The table below gives the mean nearest-neighbour distance and density of 6 crystals of three elements, calculated with GFN1-xTB in tblite.

```
crystal    structure  mean nearest-neighbour distance (Å)  density (g/cm³)
Si3Ge3Sn4       Imm2                                 2.54              4.8
SiGe5Sn2          Pm                                 2.49              5.1
LiZnC12       P6/mmm                                 1.64              2.3
B4SbN3            Cm                                 1.57              4.2
TiSi5C6         P31m                                 1.93              3.2
Si5Ge5Sn2         Pm                                 2.46              4.2
```

- The density is highest for SiGe5Sn2 and lowest for LiZnC12, with values of 5.1 g/cm³ and 2.3 g/cm³.
- In most cases, a crystal whose density is higher also has a larger mean nearest-neighbour distance.
- Compare B4SbN3 with TiSi5C6: the density is 4.2 g/cm³ for B4SbN3 and 3.2 g/cm³ for TiSi5C6, so B4SbN3 has the higher density. Its mean nearest-neighbour distance, however, is smaller, 1.57 Å against 1.93 Å.
- The mean density is 4.7 g/cm³ among the 3 crystals that contain germanium and 3.2 g/cm³ among those that do not.